**Films with (010) faces that contain sulfur: ionisation energy and minimum direct gap**

In this example we look at 9 films with (010) faces that contain sulfur. For each of them the table gives the ionisation energy and minimum direct gap, all calculated with PBE using Quantum ESPRESSO.

```
crystal          crystal structure   film  ionisation energy (eV)  minimum direct gap (eV)
Cd3HgSe2S2(010)                 Cm  6.5 Å                   5.798                     1.54
Zn3TeSeS(010)                   Cm  8.2 Å                   5.641                     1.97
InCuSeS(010)                    Cc  4.0 Å                   5.386                     1.36
Zn5Te2SeS2(010)               Imm2  4.1 Å                   5.131                     1.66
Na2Bi2TeS3(010)                 Cm  4.2 Å                   4.888                     2.12
Pb5TeS4(010)                  C2/m  8.6 Å                   4.712                     1.36
GeSnTeS(010)                    Cm  6.3 Å                   4.656                     0.92
Pb3TeSeS(010)                 Imm2  9.5 Å                   4.584                     0.95
SnPb2SeS2(010)                  Cm  8.5 Å                   4.469                     1.27
```

The minimum direct gap and the ionisation energy generally go up together here: where the minimum direct gap is larger, the ionisation energy is usually higher too. An exception can be found in Na2Bi2TeS3(010) and Cd3HgSe2S2(010). With 2.12 eV, Na2Bi2TeS3(010) has a larger minimum direct gap than Cd3HgSe2S2(010) with 1.54 eV, yet its ionisation energy (4.888 eV) is lower than the ionisation energy of Cd3HgSe2S2(010) (5.798 eV). Likewise, SnPb2SeS2(010) and GeSnTeS(010) do not follow the pattern. With 1.27 eV, SnPb2SeS2(010) has the larger minimum direct gap, compared with 0.92 eV for GeSnTeS(010), and yet the ionisation energy of SnPb2SeS2(010), which is 4.469 eV, is lower than that of GeSnTeS(010), which is 4.656 eV.